# Computed Fermi velocity, density of states near the Fermi level and formation energy for crystals of space group Cmcm

We calculated the Fermi velocity, density of states near the Fermi level and formation energy of 10 crystals of space group Cmcm with PBE, using SIESTA, and collected the results in the table.

| crystal | mean Fermi velocity (×10⁵ m/s) | DOS within 0.2 eV of the Fermi level (states/eV per atom) | formation energy (eV/atom) |
|---|---|---|---|
| BaSi | 3.019 | 0.317 | -0.54 |
| SrPb | 5.330 | 0.413 | -0.62 |
| CaSi | 3.813 | 0.457 | -0.59 |
| YSi | 4.338 | 0.532 | -0.89 |
| FeB | 3.047 | 0.709 | -0.38 |
| LaPt | 5.269 | 0.760 | -1.14 |
| LaAu | 4.284 | 0.760 | -0.77 |
| SrBi | 4.231 | 0.774 | -0.80 |
| LaPd | 4.761 | 0.786 | -0.82 |
| ZrCu | 2.278 | 1.001 | -0.11 |

- Among these crystals, LaPt has the lowest formation energy (-1.14 eV/atom) and ZrCu the highest (-0.11 eV/atom).
- There is a clear tendency in the table. Crystals whose formation energy is higher usually have a Fermi velocity that is lower.
- Not every pair follows this. For SrPb and YSi the formation energy is -0.62 eV/atom and -0.89 eV/atom, and the Fermi velocity is 5.330 ×10⁵ m/s and 4.338 ×10⁵ m/s, so SrPb has the higher formation energy but the higher Fermi velocity.
- Averaged over the 3 crystals that contain lanthanum, the formation energy is -0.91 eV/atom. The remaining crystals average -0.56 eV/atom.